Calculated work function and mean nearest-neighbour distance of films with (10-10) faces

For 17 films with (10-10) faces, work function and mean nearest-neighbour distance were computed with GPAW at the PBEsol level and are collected below.

```
crystal          crystal structure                     film  work function (eV)  mean nearest-neighbour distance (Å)
InCuO2(10-10)                 R-3m                    5.7 Å                5.59                                1.870
TiMoN2(10-10)                P-3m1                    7.4 Å                4.32                                2.069
Ta2C(10-10)              CdI2 type                    5.4 Å                3.76                                2.113
WN(10-10)                NiAs type                    9.8 Å                4.58                                2.123
Zr4CN3(10-10)                    –   11 Å, C at the surface                4.60                                2.250
NbFe2(10-10)              P6_3/mmc                    4.1 Å                4.35                                2.436
AlP(10-10)               NiAs type                   12.4 Å                5.69                                2.483
CuRu(10-10)                   R-3m                    6.0 Å                4.78                                2.517
Cu2SnBi(10-10)                   –   7 Å, Bi at the surface                4.48                                2.547
Zn(10-10)                        –  11 Å, Zn at the surface                4.39                                2.586
NbW2(10-10)                  P-3m1                    7.8 Å                4.35                                2.589
MnNiTe2(10-10)               P-3m1                   13.9 Å                4.67                                2.611
HfSi(10-10)              NiAs type                    9.6 Å                4.51                                2.653
InPt2Sn(10-10)                   –   7 Å, In at the surface                4.03                                2.676
CuAg3(10-10)                     –  10 Å, Cu at the surface                4.64                                2.692
In2BiTe3(10-10)                  –   8 Å, In at the surface                4.18                                2.993
Zr(10-10)                      hcp                   13.8 Å                3.89                                3.097
```

No clear relation between mean nearest-neighbour distance and work function is apparent in this table. Despite similar mean nearest-neighbour distances, 2.436 Å for NbFe2(10-10) and 2.483 Å for AlP(10-10), their work functions differ clearly: 4.35 eV against 5.69 eV. We find the smallest mean nearest-neighbour distance for InCuO2(10-10), 1.870 Å, and the largest for Zr(10-10), 3.097 Å.